**Minimum direct gap and formation energy of crystals of space group I4/mmm**

The table lists the minimum direct gap and formation energy of 8 crystals of space group I4/mmm, which we calculate with PBEsol in GPAW 26.7.0. We take the mean atomic mass from the formula, so it does not depend on the calculations.

```
crystal   minimum direct gap (eV)  mean atomic mass (u)  formation energy (eV/atom)
Rb3YF6                       5.11                    46                      -3.228
Ca3SeO2                      2.25                    39                      -2.380
NaCuO                        1.43                    34                      -0.960
Sr2ZnN2                      0.79                    54                      -0.628
Sc3InN4                      0.63                    38                      -1.478
Mg2ZnN2                      0.45                    28                      -0.528
Sc2AlN3                      0.30                    26                      -1.724
Pb3Te2Se                     0.26                   159                      -0.401
```

With 5.11 eV, Rb3YF6 tops the table in minimum direct gap, and Pb3Te2Se comes last with 0.26 eV. The data show a broad trend in which the minimum direct gap is smaller where the formation energy is higher.

Compared with Sc2AlN3, Sr2ZnN2 has a higher formation energy (-0.628 eV/atom against -1.724 eV/atom) but a larger minimum direct gap (0.79 eV against 0.30 eV), contrary to the trend. Separating the 4 crystals that contain nitrogen from the rest gives mean values of minimum direct gap of 0.54 eV and 2.26 eV, respectively.